Distance to the site's neighbours and change in volume per atom across point defects in crystals that contain carbon

This screening covered 8 point defects in crystals that contain carbon. Their distance to the site's neighbours and change in volume per atom were computed with MACE-MPA-0 in MACE and are collected in the table.

| crystal | crystal structure | defect | mean distance to neighbours (Å) | change in volume (%) |
|---|---|---|---|---|
| Hf3TaC4 | P4/mmm | Mo-doped, cell of 32 atoms | 2.28 | -0.257 |
| TaC | I4/mmm | B-doped, −2% biaxial strain in the (001) plane, cell of 32 atoms | 2.23 | 0.193 |
| Hf2CN | P4/mmm | H-doped, cell of 32 atoms | 2.36 | 0.348 |
| C | I4_1/amd | B-doped, −1% biaxial strain in the (001) plane, cell of 32 atoms | 1.59 | 0.573 |
| SiC | P3m1 | Al-doped, cell of 40 atoms | 1.98 | 0.733 |
| MgAl2C2 | P-3m1 | Ag-doped, cell of 45 atoms | 2.72 | 1.171 |
| Si4GeC3 | Cm | 8.33% As | 2.32 | 3.864 |
| TiSiC2 | P6_3mc | 25% Sb | 2.17 | 4.842 |

We see no consistent pattern linking distance to the site's neighbours to change in volume per atom among these crystals. Although the distance to the site's neighbours of H-doped Hf2CN (2.36 Å) is close to that of Si4GeC3 with 8.33% As (2.32 Å), their change in volume per atom differs clearly, at 0.348 % and 3.864 %. If we split the table into crystals that contain silicon and those that do not, the 3 in the first group have a mean change in volume per atom of 3.146 % and the rest a mean of 0.406 %. The change in volume per atom ranges from -0.257 % for Mo-doped Hf3TaC4 to 4.842 % for TiSiC2 with 25% Sb.